Point defects in crystals that contain cadmium: maximum shift of a host atom and gap between filled and empty levels

Below you'll find maximum shift of a host atom and gap between filled and empty levels for 10 point defects in crystals that contain cadmium. These are calculated values (PBEsol, run in VASP).

| crystal | crystal structure | defect | max. shift of a host atom (Å) | gap between filled and empty levels (eV) |
|---|---|---|---|---|
| MgZnCd3Te5 | Cm | Cd vacancy (site 2 of 3), cell of 29 atoms | 0.34 | 0.000 |
| Mg2ZnCdS4 | R3m | Mg-on-Zn antisite, cell of 32 atoms | 0.08 | 1.981 |
| Cd2SnO4 | Pbam | O interstitial, cell of 29 atoms | 0.71 | 0.219 |
| Zn3Cd3Te4S2 | P3m1 | Te-on-S antisite (next to 4 Cd), cell of 36 atoms | 0.31 | 0.043 |
| MgCdTe2 | P3m1 | Mg interstitial, cell of 37 atoms | 2.86 | 0.415 |
| CdGeAs2 | I-42d | Cd vacancy, cell of 31 atoms | 0.39 | 0.000 |
| Cd6TeSe5 | Cm | Se vacancy (site 5 of 5), cell of 23 atoms | 1.23 | 0.762 |
| Mg2Zn3CdTe6 | P3m1 | Zn vacancy (site 1 of 3), cell of 35 atoms | 0.34 | 0.000 |
| HgCdTe2 | R3m | Te-on-Hg antisite, cell of 28 atoms | 0.28 | 0.370 |
| Cd2SeS | P3m1 | Cd vacancy (next to 1 S and 3 Se), cell of 35 atoms | 0.28 | 0.000 |

There's no clear trend linking the maximum shift of a host atom to the gap between filled and empty levels among these crystals. The maximum shift of a host atom ranges from 0.08 Å for the Mg-on-Zn antisite in Mg2ZnCdS4 up to 2.86 Å for the Mg interstitial in MgCdTe2.